Computed effective electron mass and minimum direct gap in crystals that contain zinc

The table lists the effective electron mass and minimum direct gap of 12 crystals that contain zinc, calculated with AM05 in SIESTA. Before these calculations, the structures were relaxed with a different method, r2SCAN. Mean atomic masses are given for reference. They follow from the chemical formulas and are not results of the calculations.

| crystal | electron mass (mₑ) | minimum direct gap (eV) | mean atomic mass (u) |
|---|---|---|---|
| ZnCd5Se3S3 (P3m1) | 0.10 | 0.840 | 80 |
| Zn2Cd3Se2S3 (R3m) | 0.11 | 0.893 | 72 |
| Zn5TeSe4 (I-4m2) | 0.10 | 1.189 | 77 |
| ZnGaIn3CdO8 (R3m) | 0.18 | 1.283 | 51 |
| ZnGeP2 (I-42d) | 0.35 | 1.442 | 50 |
| HfZnN2 (I4_1/amd) | 0.37 | 1.644 | 68 |
| Zn6Al3GaO12 (Cm) | 0.26 | 1.696 | 33 |
| Mg2Zn3O5 (Cm) | 0.25 | 1.740 | 32 |
| CaZn2O3 (I4/mmm) | 0.21 | 1.879 | 36 |
| Sc3ZnGaCdO8 (R3m) | 0.32 | 2.729 | 36 |
| ZnAl3GaCdO8 (R3m) | 0.30 | 2.954 | 33 |
| Ba2ZnGe2O7 (P-42_1m) | 0.37 | 3.498 | 50 |

Grouping the table shows a mean effective electron mass of 0.10 mₑ among the 3 crystals that contain selenium and of 0.29 mₑ among the remainder. As a rule, the crystals with the larger minimum direct gap are also those whose effective electron mass is larger.

CaZn2O3 and ZnGeP2 go against this tendency. The minimum direct gap of CaZn2O3 is larger (1.879 eV against 1.442 eV), while its effective electron mass is smaller: 0.21 mₑ against 0.35 mₑ. Likewise, the effective electron mass of ZnAl3GaCdO8 is smaller than that of HfZnN2 (0.30 mₑ and 0.37 mₑ), even though ZnAl3GaCdO8 has a larger minimum direct gap (2.954 eV and 1.644 eV).